For 7 crystals that contain tellurium, the minimum direct gaps were calculated with PBEsol+D3(BJ) using VASP, and the table gives the results. All calculations use structures previously relaxed with PBE+D3(BJ). The mean atomic mass comes from the chemical formula, not from the calculations.

| crystal | structure | minimum direct gap (eV) | mean atomic mass (u) |
|---|---|---|---|
| Al2TeSe | R3m | 1.167 | 65.1 |
| CdPTe3 | C2/m | 0.492 | 105.2 |
| Sb2TeSeS | P2/m | 0.387 | 96.4 |
| Ga4TeSe3 | P3m1 | 0.342 | 80.4 |
| Bi2Te3 | R-3m | 0.193 | 160.2 |
| Ga2TeSe | P-3m1 | 0.183 | 86.5 |
| Ga4TeSeS2 | P3m1 | 0.157 | 68.7 |

Across the table, the mean atomic mass says little about the minimum direct gap. Al2TeSe has the largest minimum direct gap, 1.167 eV, while Ga4TeSeS2 has the smallest, 0.157 eV. A mean minimum direct gap of 0.227 eV holds for the 3 crystals that contain gallium. The remaining ones average 0.560 eV.